Calculations with rev-vdW-DF2 in VASP 6.6.1 were performed for 6 single layers, and the resulting ionisation energy and work function are collected in the table below.

```
crystal  ionisation energy (eV)  work function (eV)
WTe2                       4.91                 4.6
WMoTe4                     5.00                 4.6
MoTe2                      5.10                 4.7
VTe2                       5.25                 4.8
TiS2                       6.94                 5.9
CoNiBr4                    5.97                 6.0
```

A higher ionisation energy tends to go with a larger work function in this table. This does not hold for TiS2 and CoNiBr4. The ionisation energy of TiS2 is higher (6.94 eV against 5.97 eV), but its work function is smaller (5.9 eV against 6.0 eV).